Elastic constant C11, minimum optical phonon frequency and elastic constant C33 for a set of crystals of space group I4mm: calculated values

The table below lists the elastic constant C11, minimum optical phonon frequency and elastic constant C33 of 13 crystals of space group I4mm, calculated with PET-MAD-S 1.6 in UPET. Mean atomic masses are included for reference. They follow from the formula and are not outputs of the calculations.

| crystal | C11 (GPa) | mean atomic mass (u) | min. optical phonon at Γ (cm⁻¹) | C33 (GPa) |
|---|---|---|---|---|
| Ti2VC2N | 460.35 | 30.8 | 178 | 526 |
| Hf2TiC2N | 452.51 | 73.8 | 116 | 487 |
| LuScInN3 | 366.95 | 62.8 | 115 | 322 |
| ZrHf2C2N | 419.08 | 81.0 | 115 | 498 |
| ZrHfNbN3 | 405.58 | 67.4 | 95 | 439 |
| Ti3W2MoSi3 | 257.97 | 76.8 | 66 | 239 |
| Mg5TeSe2S2 | 122.59 | 47.1 | 54 | 75 |
| SrPd2GeAs | 131.78 | 89.6 | 53 | 121 |
| BaCu2AsP | 130.00 | 74.1 | 52 | 69 |
| LaIrPb3 | 94.94 | 190.5 | 40 | 77 |
| Cd5TeSe2S2 | 101.75 | 91.2 | 30 | 70 |
| VMoSe5 | 77.23 | 77.4 | 24 | 58 |
| Zn5Sn7 | 54.43 | 96.5 | 15 | 70 |

There is a general tendency for the minimum optical phonon frequency to be higher in crystals with a higher elastic constant C33. One departure from the trend concerns Cd5TeSe2S2 and BaCu2AsP. With an elastic constant C33 of 70 GPa, Cd5TeSe2S2 lies above BaCu2AsP at 69 GPa, but its minimum optical phonon frequency, 30 cm⁻¹, is lower than that of BaCu2AsP, 52 cm⁻¹. The mean elastic constant C33 is 454 GPa for the 5 crystals that contain nitrogen and 97 GPa for all other crystals in the table. No crystal in the table exceeds the elastic constant C33 of Ti2VC2N, which is 526 GPa, and none falls below that of VMoSe5, which is 58 GPa. Calculations of this kind do not establish whether all of these crystals can be synthesised, and some of them exist only on paper.